For 14 films with (11-20) faces, the table gives the ionisation energy and band gap as calculated with LDA in GPAW. The calculations start from structures relaxed with PBEsol.

| crystal | crystal structure | film | ionisation energy (eV) | band gap (eV) |
|---|---|---|---|---|
| MgBeO2(11-20) | P3m1 | 4.5 Å | 5.8 | 3.23 |
| MgO(11-20) | wurtzite | 9.9 Å | 6.0 | 3.12 |
| MgZnSe2(11-20) | P3m1 | 10.2 Å | 6.2 | 2.16 |
| Zn2TeSe(11-20) | P3m1 | 6.2 Å | 5.8 | 2.09 |
| MgZnO2(11-20) | P3m1 | 9.8 Å | 6.1 | 2.07 |
| AlGaInP3(11-20) | P3m1 | 4.0 Å | 5.9 | 1.88 |
| HgCdTe2(11-20) | P3m1 | 4.6 Å | 5.6 | 1.85 |
| GaP(11-20) | wurtzite | 7.7 Å | 5.7 | 1.70 |
| In2CS(11-20) | R3m | 3.8 Å | 5.4 | 1.12 |
| Ga2AsP(11-20) | R3m | 7.8 Å | 5.3 | 1.01 |
| In2AsP(11-20) | R3m | 8.5 Å | 5.2 | 0.96 |
| ScInTeS(11-20) | – | 7 Å, Te at the surface | 4.9 | 0.75 |
| GaIn2Sb3(11-20) | P3m1 | 9.0 Å | 4.6 | 0.66 |
| Al2GaAs2P(11-20) | P3m1 | 5.9 Å | 5.6 | 0.29 |

The band gap ranges from 0.29 eV for Al2GaAs2P(11-20) to 3.23 eV for MgBeO2(11-20). A higher ionisation energy largely goes together with a larger band gap, though not for every pair of crystals. MgZnO2(11-20) departs from this trend: its ionisation energy is higher than that of MgBeO2(11-20) (6.1 eV against 5.8 eV), yet its band gap is smaller (2.07 eV against 3.23 eV). Crystals that contain oxygen, 3 in number, reach a mean band gap of 2.81 eV, while the others reach 1.32 eV.